## Films that contain oxygen and their ionisation energy, minimum direct gap and electron affinity

The following table gathers calculated ionisation energy, minimum direct gap and electron affinity for 8 films that contain oxygen. The calculations were performed in VASP at the BLYP level. Structural relaxation had been carried out in advance with r2SCAN.

\begin{tabular}{lrrrrr}
\hline
crystal & crystal structure & film & ionisation energy (eV) & minimum direct gap (eV) & electron affinity (eV) \\
\hline
KClO3(010) & P2\_1/m & 11.2 Å & 6.650 & 5.3 & 1.327 \\
Sc2HfGeO7(010) & Cm & 13.2 Å & 6.495 & 3.8 & 2.648 \\
YNbO4(001) & P2/c & 10.5 Å & 7.035 & 3.6 & 3.502 \\
MgTaNbO6(100) & P-42\_1m & 9.5 Å & 7.795 & 2.8 & 4.964 \\
AgReO4(001) & I4\_1/a & 8.5 Å & 7.000 & 2.1 & 5.053 \\
MgZnO2(11-20) & R3m & 8.1 Å & 5.265 & 1.9 & 3.323 \\
Nb2O5(010) & Pmmn & 19.3 Å & 5.639 & 1.8 & 4.381 \\
TaRhO4(110) & I4\_1md & 9.5 Å & 6.339 & 0.6 & 5.871 \\
\hline
\end{tabular}

On the whole, crystals with a larger electron affinity have a smaller minimum direct gap, though the tendency is not without exceptions. Compare MgTaNbO6(100) with MgZnO2(11-20). With 4.964 eV against 3.323 eV, MgTaNbO6(100) has a larger electron affinity, yet its minimum direct gap of 2.8 eV is larger than the 1.9 eV of MgZnO2(11-20). Of the crystals in the table, KClO3(010) has the largest minimum direct gap, at 5.3 eV, and TaRhO4(110) the smallest, at 0.6 eV.